### Phosphorus-doped crystals: maximum gap near the Fermi level, substitution energy and distance to the site's neighbours

The table below gives the maximum gap near the Fermi level, substitution energy and distance to the site's neighbours of 6 phosphorus-doped crystals, which I calculated with LDA in GPAW.

```
crystal  crystal structure                     defect  max. gap near the Fermi level (eV)  substitution energy (eV)  mean distance to neighbours (Å)
C                  diamond  P-doped, cell of 54 atoms                               3.746                       6.5                           1.6908
Zn4SeS3               P3m1  P-doped, cell of 32 atoms                               1.649                       2.4                           2.2687
CdSe           zinc blende  P-doped, cell of 32 atoms                               0.387                       1.9                           2.4478
SiC                   R-3m  P-doped, cell of 28 atoms                               0.209                       0.7                           1.8355
Si2Ge                 P3m1  P-doped, cell of 36 atoms                               0.363                       0.2                           2.3187
Si7Ge                  R3m  P-doped, cell of 32 atoms                               0.316                       0.1                           2.3314
```

- The maximum gap near the Fermi level is largest for P-doped C and smallest for P-doped SiC.
- Crystals with a larger maximum gap near the Fermi level mostly have a higher substitution energy as well.
- P-doped Si2Ge goes against this. Its maximum gap near the Fermi level is larger than that of P-doped SiC (0.363 eV against 0.209 eV), yet its substitution energy is lower (0.2 eV against 0.7 eV).

All defects here are neutral. Their energies refer to atoms exchanged with the pure elements.